## Computed product of resistivity and mean free path and shear modulus for crystals of two elements

The table below lists the product of resistivity and mean free path and shear modulus of 8 crystals of two elements, all calculated with r2SCAN in the unnamed plane-wave code.

```json
[
  {"crystal": "Li2F", "structure": "CdI2 type", "resistivity × mean free path (×10⁻¹⁶ Ω m²)": 20.4, "shear modulus (GPa)": 17},
  {"crystal": "PtGe2", "structure": "Pnnm", "resistivity × mean free path (×10⁻¹⁶ Ω m²)": 17.1, "shear modulus (GPa)": 61},
  {"crystal": "Al5Co", "structure": "P2/m", "resistivity × mean free path (×10⁻¹⁶ Ω m²)": 14.7, "shear modulus (GPa)": 71},
  {"crystal": "LuAu", "structure": "CsCl type", "resistivity × mean free path (×10⁻¹⁶ Ω m²)": 11.0, "shear modulus (GPa)": 43},
  {"crystal": "Ir2Sb", "structure": "antifluorite", "resistivity × mean free path (×10⁻¹⁶ Ω m²)": 10.6, "shear modulus (GPa)": 71},
  {"crystal": "TaW3", "structure": "Cmmm", "resistivity × mean free path (×10⁻¹⁶ Ω m²)": 10.5, "shear modulus (GPa)": 128},
  {"crystal": "Ta2Mo3", "structure": "R-3m", "resistivity × mean free path (×10⁻¹⁶ Ω m²)": 9.8, "shear modulus (GPa)": 103},
  {"crystal": "RhRu3", "structure": "P-6m2", "resistivity × mean free path (×10⁻¹⁶ Ω m²)": 5.5, "shear modulus (GPa)": 177}
]
```

At the top end of the shear modulus range sits RhRu3 with 177 GPa, and at the bottom end sits Li2F with 17 GPa. A larger product of resistivity and mean free path mostly comes with a lower shear modulus in this table, though not in every case. Exceptions exist. Take PtGe2: its product of resistivity and mean free path, 17.1 ×10⁻¹⁶ Ω m², is larger than that of LuAu, 11.0 ×10⁻¹⁶ Ω m². Yet its shear modulus, 61 GPa, is higher than that of LuAu, 43 GPa.